Crystals with the rock-salt structure: calculated lattice parameter a and density

Calculations with CHGNet 0.3.0 in the chgnet package provided the lattice parameter a and density of 10 crystals with the rock-salt structure, which are listed in the table below.

```
crystal  a (Å)  density (g/cm³)
RbBr      7.06              3.1
LaBi      6.63              7.9
PbTe      6.57              7.8
NaBr      6.05              3.1
AgBr      5.87              6.2
HfC       4.65             12.6
TaN       4.43             14.9
GeC       4.35              6.8
TiC       4.33              4.9
TiN       4.25              5.4
```

No clear trend connects the lattice parameter a with the density among these crystals.